### Results for point defects in crystals that contain oxygen: maximum atomic spin moment and gap between filled and empty levels

This page gives calculated maximum atomic spin moment and gap between filled and empty levels for 12 point defects in crystals that contain oxygen. The calculations were done in VASP at the PBE level. We relaxed the structures with PBEsol first and then ran the calculations on them.

| crystal | crystal structure | defect | max. spin moment of an atom (μB) | gap between filled and empty levels (eV) |
|---|---|---|---|---|
| ZnGa2O4 | spinel | Cu-doped, cell of 28 atoms | 0.613 | 0.00 |
| ZrHf3O8 | P-42m | Hf vacancy (site 2 of 2), cell of 23 atoms | 0.560 | 0.25 |
| TiO2 | Pbcn | Ti vacancy, cell of 23 atoms | 0.554 | 0.00 |
| Na3BiO4 | Cmmm | 25% N, −0.8% biaxial strain in the (001) plane | 0.522 | 0.26 |
| Zr3TiO8 | I-42m | H interstitial, cell of 25 atoms | 0.520 | 0.09 |
| ZrTiO4 | Pmc2_1 | 6.25% P | 0.339 | 0.76 |
| YCuO2 | R-3m | Pb-doped, cell of 28 atoms | 0.335 | 0.00 |
| Y2Si2O7 | C2/m | Al-doped, cell of 33 atoms | 0.320 | 0.06 |
| La2O3 | P-3m1 | La vacancy, cell of 29 atoms | 0.248 | 0.00 |
| ScAlO3 | R3c | 12.5% Pb | 0.246 | 0.20 |
| AlGaO3 | Cm | Pb-doped, cell of 30 atoms | 0.235 | 0.00 |
| ZrHfSi2O8 | I-4m2 | B-doped, cell of 48 atoms | 0.174 | 0.16 |

The gap between filled and empty levels and the maximum atomic spin moment show no obvious trend against each other in this set. Cu-doped ZnGa2O4 comes out with the largest maximum atomic spin moment, at 0.613 μB, while B-doped ZrHfSi2O8 has the smallest maximum atomic spin moment, at 0.174 μB.